Data set: mean nearest-neighbour distance and basal-plane product of resistivity and mean free path of crystals of three elements

The table below gives calculated mean nearest-neighbour distance and basal-plane product of resistivity and mean free path for 8 crystals of three elements, obtained with SG4 as implemented in VASP.

\begin{tabular}{lrrr}
\hline
crystal & structure & mean nearest-neighbour distance (Å) & basal-plane product of resistivity and mean free path (×10⁻¹⁶ Ω m²) \\
\hline
TaCo2Cu & P4/mmm & 2.52 & 33.04 \\
NbRuGe & P-6m2 & 2.58 & 14.58 \\
ScHfN2 & R-3m & 2.23 & 10.39 \\
TaRuGe & P-6m2 & 2.59 & 13.74 \\
NbCo2Rh & P4/mmm & 2.60 & 9.45 \\
NbRhIr2 & P4/mmm & 2.73 & 10.67 \\
TaCuIr2 & P4/mmm & 2.68 & 24.78 \\
ScTiN2 & R-3m & 2.14 & 9.93 \\
\hline
\end{tabular}

TaCo2Cu has the largest basal-plane product of resistivity and mean free path of all entries, at 33.04 ×10⁻¹⁶ Ω m². At the other end is NbCo2Rh, with 9.45 ×10⁻¹⁶ Ω m². Within this table, mean nearest-neighbour distance and basal-plane product of resistivity and mean free path show no clear relationship. Averaged over the 3 entries that contain tantalum, the basal-plane product of resistivity and mean free path is 23.85 ×10⁻¹⁶ Ω m², compared with 11.00 ×10⁻¹⁶ Ω m² for the rest.